Listed here are 9 crystals of four elements together with their band gaps. The values were computed with PBE+D3(BJ) in VASP. Structural relaxation had been carried out earlier with PBE, not with the method of these calculations. Mean atomic masses follow from the formulas alone and are not part of the computed results. Band gaps calculated with PBE+D3(BJ) are usually smaller than measured ones.

```json
[
  {"crystal": "AlGaIn2Sb4", "structure": "P3m1", "mean atomic mass (u)": 101.67, "band gap (eV)": 0.0},
  {"crystal": "Zn3Cd3Te4Se2", "structure": "P3m1", "mean atomic mass (u)": 100.14, "band gap (eV)": 0.2},
  {"crystal": "AlGaIn2As4", "structure": "P3m1", "mean atomic mass (u)": 78.25, "band gap (eV)": 0.0},
  {"crystal": "AlGa2SbAs2", "structure": "P3m1", "mean atomic mass (u)": 73.01, "band gap (eV)": 0.0},
  {"crystal": "Ba3SrCl4F4", "structure": "I4mm", "mean atomic mass (u)": 59.78, "band gap (eV)": 5.5},
  {"crystal": "AlGaIn2P4", "structure": "P3m1", "mean atomic mass (u)": 56.28, "band gap (eV)": 0.7},
  {"crystal": "MgZnIn4O8", "structure": "F-43m", "mean atomic mass (u)": 48.35, "band gap (eV)": 1.5},
  {"crystal": "LaLuAl2O6", "structure": "Pmma", "mean atomic mass (u)": 46.38, "band gap (eV)": 4.3},
  {"crystal": "MgGaInO4", "structure": "R3m", "mean atomic mass (u)": 38.98, "band gap (eV)": 1.9}
]
```

For the 5 entries that contain gallium, the mean band gap comes to 0.5 eV. The rest of the table averages 2.9 eV. In general, the band gap is smaller where the mean atomic mass is higher. An exception is found in Zn3Cd3Te4Se2 and AlGa2SbAs2: the mean atomic mass of Zn3Cd3Te4Se2 is higher (100.14 u against 73.01 u), but its band gap of 0.2 eV is larger than the 0.0 eV of AlGa2SbAs2.